**Films that contain strontium: calculated surface energy and band gap**

For 10 films that contain strontium, the surface energy and band gap were calculated with PBEsol, using the unnamed code. The results are given in the table below.

| crystal | crystal structure | film | surface energy (J/m²) | band gap (eV) |
|---|---|---|---|---|
| KSrCO3F(11-20) | P-6m2 | 13.1 Å | 0.5 | 3.74 |
| RbSrCO3F(11-20) | P-6m2 | 5.3 Å | 0.4 | 3.64 |
| SrN6(010) | Fddd | 8.6 Å | 0.4 | 3.41 |
| SrW2O6(010) | C2/m | 17.6 Å | 1.0 | 1.32 |
| Sr2ZnBiP(010) | P2_1/m | 6.7 Å | 0.8 | 0.74 |
| BaSrBiCl(110) | P4/mmm | 6.6 Å | 0.2 | 0.63 |
| SrCu2S2(100) | I4/mmm | 11.2 Å | 0.9 | 0.34 |
| Sr2N(11-20) | R-3m | 3.8 Å | 0.5 | 0.00 |
| Sr3Zn4Sb4(110) | Immm | 19.7 Å | 0.4 | 0.00 |
| SrSi2(001) | P4_332 | 9.7 Å | 1.0 | 0.00 |

There is no clear tendency linking the surface energy to the band gap here.